### Ionisation energy, minimum direct gap, surface energy and mean nearest-neighbour distance of films that contain germanium

The table lists the ionisation energy, minimum direct gap, surface energy and mean nearest-neighbour distance of 9 films that contain germanium. All values were calculated with PBEsol in VASP.

| crystal | crystal structure | film | ionisation energy (eV) | minimum direct gap (eV) | surface energy (J/m²) | mean nearest-neighbour distance (Å) |
|---|---|---|---|---|---|---|
| SiGeN2O(010) | Cm | 8.9 Å | 6.58 | 2.048 | 1.9 | 1.69 |
| Li2GeO3(110) | Cmc2_1 | 14.3 Å | 6.03 | 3.431 | 0.9 | 1.79 |
| GeO2(100) | rutile | 4.4 Å | 8.61 | 2.765 | 1.0 | 1.82 |
| MgGeO3(001) | C2/m | 6.2 Å | 7.01 | 2.966 | 0.6 | 1.88 |
| ZrGeO4(100) | Cmmm | 9.8 Å | 7.59 | 0.679 | 1.0 | 1.91 |
| Si2GeC(100) | Pmn2_1 | 8.5 Å | 4.83 | 0.721 | 1.2 | 1.99 |
| Ge2TeSe(11-20) | R3m | 4.0 Å | 4.61 | 0.626 | 0.3 | 2.64 |
| Mg2Ge(111) | antifluorite | 3.7 Å | 3.54 | 0.645 | 0.7 | 2.71 |
| GeTe(11-20) | R3m | 8.3 Å | 4.63 | 0.690 | 0.3 | 2.77 |

Sorting by mean nearest-neighbour distance roughly sorts by minimum direct gap in the opposite direction. The match is not exact. Compare MgGeO3(001) with SiGeN2O(010). The mean nearest-neighbour distance of MgGeO3(001) is larger, at 1.88 Å versus 1.69 Å. Its minimum direct gap, at 2.966 eV versus 2.048 eV, is larger all the same. GeTe(11-20) and Ge2TeSe(11-20) form a further exception. GeTe(11-20) has the larger mean nearest-neighbour distance, 2.77 Å against 2.64 Å, yet its minimum direct gap is larger, 0.690 eV against 0.626 eV. Of all entries, Li2GeO3(110) shows the largest minimum direct gap (3.431 eV). The smallest minimum direct gap belongs to Ge2TeSe(11-20) (0.626 eV).